# Crystals that contain lead: density, shear modulus, Poisson's ratio and Debye temperature

For 10 crystals that contain lead, the density, shear modulus, Poisson's ratio and Debye temperature were calculated with PBE, using CP2K 2026.2, and are given below.

| crystal | structure | density (g/cm³) | shear modulus (GPa) | Poisson's ratio | elastic Debye temperature (K) |
|---|---|---|---|---|---|
| CsPbI3 | cubic perovskite | 4.48 | 6.90 | 0.30 | 110 |
| Sr5Pb3 | I4/mmm | 5.66 | 13.07 | 0.24 | 148 |
| SiSn2Pb | R3m | 5.72 | 20.34 | 0.27 | 192 |
| GePb | wurtzite | 6.94 | 18.92 | 0.28 | 170 |
| PbBiSbO6 | P312 | 7.16 | 35.62 | 0.30 | 292 |
| CdPbTeSe | R3m | 7.38 | 18.72 | 0.31 | 172 |
| Pb2SeS | Pmn2_1 | 7.57 | 24.95 | 0.26 | 196 |
| PbTe | rock salt | 7.85 | 24.82 | 0.24 | 179 |
| ZrHfPb2O6 | P4/mmm | 8.92 | 84.38 | 0.28 | 418 |
| Pt3Pb | Cu3Au type | 18.43 | 46.66 | 0.38 | 205 |

No crystal in the table had a density above that of Pt3Pb, which was 18.43 g/cm³, or below that of CsPbI3, which was 4.48 g/cm³. Crystals with a higher density mostly had a higher shear modulus as well. One counterexample was CdPbTeSe, whose density of 7.38 g/cm³ was higher than that of SiSn2Pb, at 5.72 g/cm³. Its shear modulus, 18.72 GPa, was nevertheless lower than the 20.34 GPa found for SiSn2Pb. In the comparison of PbTe with PbBiSbO6, the tendency was broken as well. The density of PbTe was higher than that of PbBiSbO6 (7.85 g/cm³ against 7.16 g/cm³), but its shear modulus was lower (24.82 GPa against 35.62 GPa).